Results for crystals of space group R32 that contain oxygen: density, formation energy and volume per atom

For 6 crystals of space group R32 that contain oxygen, the density, formation energy and volume per atom were calculated with SevenNet-l3i5, using SevenNet. The values are collected below.

```
crystal    density (g/cm³)  formation energy (eV/atom)  volume per atom (Å³)
CaSc2HfO6            5.377                      -3.253                 12.49
BaHfTi2O6            6.758                      -2.871                 12.47
BaSc2NbO6            4.999                      -2.852                 13.82
BaSc2HfO6            6.160                      -3.176                 13.52
LaAl2BiO6            7.453                      -2.684                 11.09
La3AlO6              5.728                      -3.248                 15.65
```

The volume per atom ranges from 11.09 Å³ for LaAl2BiO6 up to 15.65 Å³ for La3AlO6. On the whole, the volume per atom falls as the density rises: where the density is higher, the volume per atom tends to be smaller. Compare BaSc2HfO6 and CaSc2HfO6: the density is 6.160 g/cm³ for BaSc2HfO6 and 5.377 g/cm³ for CaSc2HfO6, while the volume per atom is 13.52 Å³ and 12.49 Å³. So here the higher density goes with the larger volume per atom. Why is BaSc2HfO6 denser than CaSc2HfO6 when each of its atoms takes up more room? Its mean atomic mass is 50.2 u, compared with 40.4 u for CaSc2HfO6. Since density is mean atomic mass over volume per atom, this difference in mass decides the matter. These calculations say nothing about whether each crystal can be made, and some of them exist only on paper.